Computed longitudinal speed of sound, minimum optical phonon frequency and effective hole mass for crystals of three elements

Below are 10 crystals of three elements. For each one the table gives the longitudinal speed of sound, minimum optical phonon frequency and effective hole mass, as calculated with LDA in Quantum ESPRESSO 7.5.

| crystal | structure | longitudinal speed of sound (km/s) | min. optical phonon at Γ (cm⁻¹) | hole mass (mₑ) |
|---|---|---|---|---|
| ScInN2 | P-4m2 | 6.239 | 161 | 1.1 |
| InB2N3 | P3m1 | 8.354 | 146 | 0.6 |
| ScInN2 | C2/m | 7.354 | 126 | 0.7 |
| ZrCO4 | I4_1/amd | 8.856 | 112 | 2.1 |
| Ca2PCl | R-3m | 5.555 | 112 | 0.7 |
| Be2TeSe | I-42d | 5.300 | 112 | 0.4 |
| Al3As2P | Imm2 | 6.408 | 93 | 0.3 |
| Al3As2P | I-4m2 | 6.408 | 90 | 0.3 |
| Al2SbAs | R3m | 5.190 | 57 | 0.2 |
| Zn4Te3Se | P-43m | 4.039 | 57 | 0.2 |

Crystals with a larger effective hole mass tend to have a higher minimum optical phonon frequency as well, though there are exceptions. Counterexample: ZrCO4, effective hole mass 2.1 mₑ, minimum optical phonon frequency 112 cm⁻¹, against InB2N3, effective hole mass 0.6 mₑ, minimum optical phonon frequency 146 cm⁻¹. The effective hole mass is larger for ZrCO4, the minimum optical phonon frequency lower. A mean effective hole mass of 0.3 mₑ applies to the 3 crystals that contain aluminium, against 0.8 mₑ for all other entries.